For 9 selenium vacancies, PBE+D3(BJ) calculations in VASP yield the defect formation energy, maximum shift of a host atom and outward shift of the neighbours shown in the table.

\begin{tabular}{lrrrrr}
\hline
crystal & crystal structure & defect & defect formation energy (eV) & max. shift of a host atom (Å) & mean outward shift of neighbours (Å) \\
\hline
TiSn2Se6 & R-3 & Se vacancy, cell of 35 atoms & 0.70 & 0.41 & 0.31 \\
PtSnSe2S2 & P3m1 & Se vacancy (next to 3 Sn), cell of 23 atoms & 1.26 & 1.31 & -0.15 \\
ZrSnSe4 & P2/m & Se vacancy (next to 1 Sn and 2 Zr), cell of 23 atoms & 1.29 & 0.39 & 0.37 \\
WSe2 & P6\_3/mmc & Se vacancy, −4.5\% biaxial strain in the (0001) plane, cell of 23 atoms & 2.36 & 0.09 & -0.07 \\
NbW3Se8 & Pmm2 & Se vacancy (site 4 of 4), cell of 23 atoms & 2.72 & 0.15 & -0.11 \\
Ga4Se3S & P3m1 & Se vacancy (site 3 of 3), cell of 31 atoms & 2.78 & 0.22 & -0.22 \\
WMoSe2S2 & P3m1 & Se vacancy (site 2 of 4), cell of 35 atoms & 2.79 & 0.09 & -0.08 \\
VWSe2S2 & P-6m2 & Se vacancy, cell of 23 atoms & 2.85 & 0.10 & -0.08 \\
Hf2TeSe3 & P2\_1/m & Se vacancy (site 1 of 3), cell of 23 atoms & 3.93 & 0.09 & 0.05 \\
\hline
\end{tabular}

In general, where the maximum shift of a host atom is larger, the defect formation energy is lower. One exception is the Se vacancy in Ga4Se3S compared with the Se vacancy in WSe2. Its maximum shift of a host atom is larger (0.22 Å against 0.09 Å), while its defect formation energy is higher (2.78 eV against 2.36 eV). For the 3 crystals that contain tin, the maximum shift of a host atom averages 0.70 Å. The rest average 0.12 Å.

The defects carry no charge. Their energies assume that atoms are exchanged with the pure elements.